## Computed band gaps for a set of crystals that contain oxygen

We report the band gaps of 17 crystals that contain oxygen, calculated at the HSE06@PBE level with GPAW. The calculations employ structures relaxed in advance with PBEsol. The column for mean atomic mass is taken from the formula and is not a result of the calculations.

| crystal | structure | band gap (eV) | mean atomic mass (u) |
|---|---|---|---|
| SiO2 | Cc | 7.424 | 20.03 |
| Li2HfO3 | C2/c | 6.254 | 40.06 |
| LaNbO4 | I4_1/a | 6.157 | 49.30 |
| Al3InO6 | Pc | 5.241 | 29.18 |
| HfSnO4 | P2_12_12 | 4.833 | 60.20 |
| ZnCdSi2O6 | R3 | 4.798 | 33.00 |
| CaTa2O6 | P4_2/mnm | 4.487 | 55.33 |
| W3GeSn2O15 | Cm | 4.032 | 52.46 |
| LiZr2BiO6 | C2/m | 3.914 | 49.44 |
| MoPbO4 | I4_1/a | 3.814 | 61.19 |
| HfSnO4 | R-3m | 3.801 | 60.20 |
| Bi2O3 | P2_1/c | 3.140 | 93.19 |
| Ba2SO | R-3m | 3.035 | 80.68 |
| In2Ge2O7 | Fd-3m | 2.998 | 44.26 |
| KAgH2O2 | Pma2 | 2.752 | 30.16 |
| Mg2N2O7 | C2/m | 1.781 | 17.15 |
| BeCd3O4 | P3m1 | 1.440 | 51.28 |

Values of the band gap range from 1.440 eV for BeCd3O4 to 7.424 eV for SiO2. The data provide no clear evidence of a correlation between the band gap and the mean atomic mass. Ba2SO and In2Ge2O7 have nearly the same band gap (3.035 eV and 2.998 eV) but clearly different values of the mean atomic mass (80.68 u and 44.26 u).